# Comparing sheets that contain germanium by energy above the bulk and mean nearest-neighbour distance

Using UPET 0.3.1 and PET-MAD-S 1.6+D3(BJ), we calculated the energy above the bulk and mean nearest-neighbour distance for 13 sheets that contain germanium, and the table shows the results.

```json
[
  {"crystal": "GeSnSb4Te8", "form": "single layer", "energy above the bulk (J/m²)": 0.380, "mean nearest-neighbour distance (Å)": 2.97},
  {"crystal": "GeSnBi4Se8", "form": "single layer", "energy above the bulk (J/m²)": 0.363, "mean nearest-neighbour distance (Å)": 2.82},
  {"crystal": "GeBiTe3", "form": "2 layers", "energy above the bulk (J/m²)": 0.309, "mean nearest-neighbour distance (Å)": 2.67},
  {"crystal": "GeSn3Se8", "form": "2 layers", "energy above the bulk (J/m²)": 0.329, "mean nearest-neighbour distance (Å)": 2.64},
  {"crystal": "GaTlGe2Te2", "form": "single layer", "energy above the bulk (J/m²)": 0.289, "mean nearest-neighbour distance (Å)": 2.59},
  {"crystal": "GeSn2Se4S2", "form": "single layer", "energy above the bulk (J/m²)": 0.322, "mean nearest-neighbour distance (Å)": 2.57},
  {"crystal": "GeSnSe3S", "form": "single layer", "energy above the bulk (J/m²)": 0.332, "mean nearest-neighbour distance (Å)": 2.54},
  {"crystal": "GeSnSe2S2", "form": "3 layers", "energy above the bulk (J/m²)": 0.370, "mean nearest-neighbour distance (Å)": 2.52},
  {"crystal": "ZnGeBr6", "form": "2 layers", "energy above the bulk (J/m²)": 0.223, "mean nearest-neighbour distance (Å)": 2.51},
  {"crystal": "Ge2SnSe3S3", "form": "3 layers", "energy above the bulk (J/m²)": 0.337, "mean nearest-neighbour distance (Å)": 2.50},
  {"crystal": "GeSeS", "form": "2 layers", "energy above the bulk (J/m²)": 0.369, "mean nearest-neighbour distance (Å)": 2.47},
  {"crystal": "GeSnS4", "form": "3 layers", "energy above the bulk (J/m²)": 0.339, "mean nearest-neighbour distance (Å)": 2.45},
  {"crystal": "GeS2", "form": "2 layers", "energy above the bulk (J/m²)": 0.310, "mean nearest-neighbour distance (Å)": 2.23}
]
```

Of all the crystals here, GeSnSb4Te8 has the highest energy above the bulk (0.380 J/m²) and ZnGeBr6 the lowest (0.223 J/m²). In this set, the energy above the bulk does not follow the mean nearest-neighbour distance in any obvious way.